## Elastic constant C33, longitudinal speed of sound and Young's modulus for crystals of three elements

Listed: 12 crystals of three elements, with their elastic constant C33, longitudinal speed of sound and Young's modulus from PET-OMAD-S calculations in UPET.

```
crystal,C33 (GPa),longitudinal speed of sound (km/s),Young's modulus (GPa)
Ag3BrCl2 (I4/mmm),80,3.24,24
Mg3Te2Se (P3m1),59,3.77,30
MgSnAs2 (I-42d),66,4.15,54
LiW6Se8 (R-3),132,3.04,66
Cu3PS4 (I-42m),120,5.66,91
NaSnN (P6_3mc),96,4.72,98
TaNbMo2 (P4/mmm),321,4.87,151
Ti2TaW3 (P3m1),272,4.39,159
Hf3Ti2Si3 (P6_3/mcm),258,5.12,192
Ta4BC (I422),396,5.35,372
Ta5NbN6 (P-6),623,6.28,440
MoSiN2 (R-3m),625,9.27,550
```

MoSiN2 has the highest Young's modulus in the table, 550 GPa, and Ag3BrCl2 the lowest, 24 GPa. Crystals with a higher Young's modulus mostly have a higher elastic constant C33 as well. An exception: the Young's modulus of NaSnN is higher than that of LiW6Se8 (98 GPa against 66 GPa), but its elastic constant C33 is lower (96 GPa against 132 GPa). Mean Young's modulus: 363 GPa for the 3 crystals that contain nitrogen, 127 GPa for the rest.